Calculations with PBE, carried out in GPAW, gave the formation energy and band gap of 7 crystals that contain bromine shown in the table. The mean atomic mass was not calculated but followed directly from the formula of each crystal.

```
crystal      structure  mean atomic mass (u)  formation energy (eV/atom)  band gap (eV)
Rb2IBr          P4/mmm                 94.44                      -1.680          3.265
Cs2LiSbI5Br         Pm                110.89                      -1.154          0.000
Cs2CuAsBr6       Fm-3m                 88.37                      -1.058          0.230
NaSnHBr2        P4/mmm                 60.50                      -0.643          0.000
Cs2Li2Br3Cl       P4mm                 69.36                      -1.802          4.113
Cs3Br2F          P-6m2                 96.26                      -2.055          4.230
Hg2AsBr           R-3m                139.00                      -0.084          0.000
```

- When the crystals were compared pairwise, the one with the higher formation energy usually had the smaller band gap.
- An exception was Cs2CuAsBr6, whose formation energy of -1.058 eV/atom exceeded the -1.154 eV/atom of Cs2LiSbI5Br, while its band gap of 0.230 eV was larger than the 0.000 eV of Cs2LiSbI5Br.
- The 4 crystals that contain caesium had a mean formation energy of -1.517 eV/atom, compared with -0.802 eV/atom for the remainder.
- Among these crystals, the formation energy reached its maximum of -0.084 eV/atom for Hg2AsBr and its minimum of -2.055 eV/atom for Cs3Br2F.